The rows hold 19 crystals that contain zinc. Their band gaps are calculated values, obtained with mBJ in VASP. Before these calculations, each structure was relaxed with PBE. Mean atomic masses follow from the formulas. They are not results of the calculations.

<table>
<tr><th>crystal</th><th>band gap (eV)</th><th>mean atomic mass (u)</th></tr>
<tr><td>ZnCO3 (R-3c)</td><td>6.1</td><td>25.08</td></tr>
<tr><td>ZnSO4 (Pnma)</td><td>6.6</td><td>26.91</td></tr>
<tr><td>Mg2ZnO3 (Cmc2_1)</td><td>4.4</td><td>27.00</td></tr>
<tr><td>MgZnO2 (P-1)</td><td>3.8</td><td>30.42</td></tr>
<tr><td>Mg7ZnS8 (P3m1)</td><td>4.7</td><td>30.75</td></tr>
<tr><td>TiZnO3 (R-3)</td><td>3.9</td><td>32.25</td></tr>
<tr><td>MgZn3O4 (Pm)</td><td>3.0</td><td>35.56</td></tr>
<tr><td>Mg2Zn2CdO5 (Cm)</td><td>2.8</td><td>37.18</td></tr>
<tr><td>ZnO (wurtzite)</td><td>2.6</td><td>40.69</td></tr>
<tr><td>ZnTeO4 (Pnma)</td><td>2.9</td><td>42.83</td></tr>
<tr><td>Mg2ZnAsP (P3m1)</td><td>1.3</td><td>43.98</td></tr>
<tr><td>Mg2Zn5SeS6 (R3m)</td><td>3.3</td><td>46.20</td></tr>
<tr><td>Zn3Sn2O5 (Imm2)</td><td>1.4</td><td>51.36</td></tr>
<tr><td>ZnSnN2 (R3m)</td><td>0.0</td><td>53.03</td></tr>
<tr><td>MgZnSe2 (Cmmm)</td><td>3.2</td><td>61.91</td></tr>
<tr><td>ZnIn2Se4 (I-4)</td><td>1.9</td><td>87.27</td></tr>
<tr><td>ZnCd3Se4 (P-43m)</td><td>2.0</td><td>89.81</td></tr>
<tr><td>MgZn2CdTe4 (Pm)</td><td>2.2</td><td>97.23</td></tr>
<tr><td>ZnCd4Te5 (Imm2)</td><td>1.7</td><td>115.30</td></tr>
</table>

Where the band gap is larger, the mean atomic mass is mostly lower. Compare MgZn2CdTe4 with Mg2ZnAsP. The band gap is 2.2 eV for MgZn2CdTe4 and 1.3 eV for Mg2ZnAsP. The mean atomic mass is 97.23 u and 43.98 u. So MgZn2CdTe4 has the larger band gap and yet the higher mean atomic mass. Mg2Zn5SeS6 and Mg2Zn2CdO5 are another exception. Mg2Zn5SeS6 has the larger band gap, 3.3 eV against 2.8 eV. Yet its mean atomic mass is higher, 46.20 u against 37.18 u. Of the crystals, 3 contain sulfur. Their mean band gap is 4.9 eV, against 2.7 eV for the others. The band gap ranges from 0.0 eV for ZnSnN2 to 6.6 eV for ZnSO4.